### Films that contain lanthanum: surface energy and minimum direct gap

The table lists surface energy and minimum direct gap for 9 films that contain lanthanum, calculated with PBEsol in VASP.

| crystal | crystal structure | film | surface energy (J/m²) | minimum direct gap (eV) |
|---|---|---|---|---|
| LaCl3(0001) | P6_3/m | 6.5 Å | 0.4 | 3.778 |
| LaNbSi2O8(100) | I-4m2 | 10.3 Å | 0.5 | 2.535 |
| La2O3(0001) | P-3m1 | 12.1 Å | 0.8 | 4.039 |
| LaSeF(11-20) | P6_3/mmc | 6.3 Å | 0.9 | 1.795 |
| LaLuY2O6(11-20) | P3m1 | 3.7 Å | 1.1 | 2.974 |
| La3YO6(010) | Cm | 5.8 Å | 1.2 | 2.625 |
| La2ScAlO6(11-20) | R-3 | 11.1 Å | 1.2 | 3.874 |
| LaSbO4(100) | Pbcn | 8.1 Å | 1.2 | 2.529 |
| LaYO3(11-20) | P-3m1 | 7.6 Å | 1.2 | 2.856 |

With almost equal minimum direct gaps, 2.535 eV for LaNbSi2O8(100) and 2.529 eV for LaSbO4(100), the two crystals still differ clearly in surface energy: 0.5 J/m² against 1.2 J/m². No consistent trend links minimum direct gap and surface energy in these data. The 3 crystals that contain yttrium have a mean surface energy of 1.2 J/m², the others one of 0.8 J/m².